## Selected crystals of space group F-43m: calculated volume per atom, formation energy and density

Values of volume per atom, formation energy and density are given for 7 crystals of space group F-43m. They were obtained from PBEsol calculations run in Quantum ESPRESSO. The mean atomic mass is not a calculated result. It follows from the chemical formula.

<table>
<tr><th>crystal</th><th>volume per atom (Å³)</th><th>formation energy (eV/atom)</th><th>mean atomic mass (u)</th><th>density (g/cm³)</th></tr>
<tr><td>BaCdFeH6</td><td>10.53</td><td>−0.21</td><td>34.63</td><td>5.5</td></tr>
<tr><td>BaSnSO6</td><td>12.19</td><td>−1.29</td><td>42.68</td><td>5.8</td></tr>
<tr><td>BaLaPbPO6</td><td>13.47</td><td>−2.44</td><td>61.04</td><td>7.5</td></tr>
<tr><td>TaMnAlCo</td><td>12.67</td><td>−0.40</td><td>80.45</td><td>10.5</td></tr>
<tr><td>CuAgAuSn</td><td>17.00</td><td>0.02</td><td>121.77</td><td>11.9</td></tr>
<tr><td>Ni2AuSn</td><td>14.54</td><td>0.01</td><td>108.27</td><td>12.4</td></tr>
<tr><td>LaScIr4</td><td>17.58</td><td>−0.63</td><td>158.79</td><td>15.0</td></tr>
</table>

A higher density mostly goes with a higher mean atomic mass in these crystals. A deviation: Ni2AuSn has density 12.4 g/cm³ and mean atomic mass 108.27 u, while CuAgAuSn has density 11.9 g/cm³ and mean atomic mass 121.77 u. Although the density of Ni2AuSn is higher, its mean atomic mass is lower. The atoms of CuAgAuSn take up more room than those of Ni2AuSn, at 17.00 Å³ against 14.54 Å³ per atom. For this reason CuAgAuSn is the less dense of the two, even though its atoms are heavier. For the 3 members that contain barium, the mean density is 6.3 g/cm³. For all other members it is 12.4 g/cm³. The density is highest for LaScIr4 and lowest for BaCdFeH6, at 15.0 g/cm³ and 5.5 g/cm³ respectively.